**Computed values for point defects in crystals that contain cobalt: distance to the site's neighbours and change in volume per atom**

The table below gives the distance to the site's neighbours and change in volume per atom of 6 point defects in crystals that contain cobalt, calculated with PET-OMat-S in UPET.

```
crystal	crystal structure	defect	mean distance to neighbours (Å)	change in volume (%)
TaCo2Ir	P4/mmm	25% Ti	2.63	-1.12
Co2Rh	P3m1	8.33% Ni	2.61	-1.07
Co3NiSi4	P4/mmm	Zn-doped, cell of 32 atoms	2.55	2.42
Fe5Co3	Im-3m	Mn-doped, cell of 32 atoms	2.45	-0.47
MnBe2Co	Heusler	Ni-doped, cell of 32 atoms	2.30	0.06
NaCoF4	Cmmm	12.5% O	1.62	-1.29
```

In this table the distance to the site's neighbours and the change in volume per atom show no clear relation. The values of distance to the site's neighbours span the interval between NaCoF4 with 12.5% O, with 1.62 Å, and TaCo2Ir with 25% Ti, with 2.63 Å.